Calculated outward shift of the neighbours and defect formation energy for point defects in crystals that contain tungsten

This table covers 10 point defects in crystals that contain tungsten. It shows outward shift of the neighbours and defect formation energy. Each value is a PBE result from the unnamed code.

```
crystal    crystal structure                                                      defect  mean outward shift of neighbours (Å)  defect formation energy (eV)
ZrHfTi2W8               P3m1  Ti vacancy (next to 1 Hf, 3 Ti and 12 W), cell of 35 atoms                                  0.01                          5.57
TaW3Si7Ge                 Cm                   W vacancy (site 1 of 3), cell of 35 atoms                                 −0.07                          3.37
W2Si3Ge                 Amm2   Si vacancy (next to 3 Ge, 2 Si and 5 W), cell of 35 atoms                                 −0.03                          1.87
W3Mo5N8                   Cm                   N vacancy (site 3 of 6), cell of 31 atoms                                  0.03                          1.55
WO3                   P4/nmm                   O vacancy (next to 2 W), cell of 31 atoms                                  0.21                          0.77
TaWN2                   Pmm2                  Ta vacancy (site 1 of 2), cell of 23 atoms                                  0.09                          0.48
Ti3WC4                  R-3m          C vacancy (next to 3 Ti and 3 W), cell of 31 atoms                                  0.06                          0.08
WMo                     Imma                          W-on-Mo antisite, cell of 36 atoms                                  0.00                          0.01
TaW2Mo2N5               P3m1                   W vacancy (site 1 of 2), cell of 39 atoms                                  0.04                         −1.67
TaWMoN3                   R3                         Ta-on-Mo antisite, cell of 24 atoms                                 −0.02                         −1.68
```

Outward shift of the neighbours and defect formation energy do not follow each other in any clear way in this set. Of the crystals listed, 4 contain molybdenum. On average their defect formation energy is −0.45 eV, against 2.02 eV for the rest.